### The maximum zone-centre phonon frequency without LO shift, minimum optical phonon frequency and density of crystals of space group P-6m2 from calculation

Here we turn to 12 crystals of space group P-6m2. Their maximum zone-centre phonon frequency without LO shift, minimum optical phonon frequency and density, as listed in the table, come from calculations with PET-OMat-S performed in UPET.

| crystal | max. phonon at Γ, no LO shift (cm⁻¹) | min. optical phonon at Γ (cm⁻¹) | density (g/cm³) |
|---|---|---|---|
| La2Co2I | 221.13 | 53 | 6.8 |
| TaAl6W | 366.74 | -107 | 6.9 |
| Ti6NbCrC4 | 678.56 | 32 | 5.3 |
| La2TaNbN4 | 656.53 | 81 | 9.3 |
| Co6NiAg | 278.88 | 97 | 9.2 |
| RhMo3 | 223.34 | -67 | 10.5 |
| FePd9 | 262.31 | 23 | 11.2 |
| Pd3Si2 | 397.85 | -101 | 7.9 |
| Pd2Pt2SiGe | 264.72 | -109 | 13.0 |
| TiTaN2 | 682.84 | 175 | 10.5 |
| BaLu2Zr | 146.36 | 18 | 7.5 |
| Hf4AlGeC2 | 585.29 | 54 | 10.6 |

Across these crystals, density and minimum optical phonon frequency appear to vary independently of one another. By convention, the table lists imaginary phonon frequencies as negative numbers. A structure that shows one is therefore not stable in the form in which it was computed. Calculations of this kind do not show whether all of these crystals can be made. Some of them exist only on paper.